Calculated Poisson's ratio and Young's modulus of crystals of space group P2_1/c that contain phosphorus

We calculated the Poisson's ratio and Young's modulus of 6 crystals of space group P2_1/c that contain phosphorus at the PBEsol level with VASP 6.6.1. The values are listed in the table below. Unlike the other columns, the mean atomic mass is obtained from the formula alone and not from the calculations.

```
crystal  Poisson's ratio  Young's modulus (GPa)  mean atomic mass (u)
AuP2                0.26                  90.88                 86.31
OsP4                0.24                 286.76                 62.83
RuP4                0.23                 266.04                 44.99
RuOsP4              0.21                 379.30                 69.20
MgAs2P2             0.26                  76.59                 47.22
CdP4                0.30                  77.58                 47.26
```

On the whole, the Poisson's ratio tends to be lower where the Young's modulus is higher. The trend does not hold for OsP4 and RuP4. The Young's modulus is higher for OsP4 (286.76 GPa) than for RuP4 (266.04 GPa), but the Poisson's ratio of OsP4, 0.24, is higher than the 0.23 of RuP4. The values of Poisson's ratio span the interval between 0.21, for RuOsP4, and 0.30, for CdP4.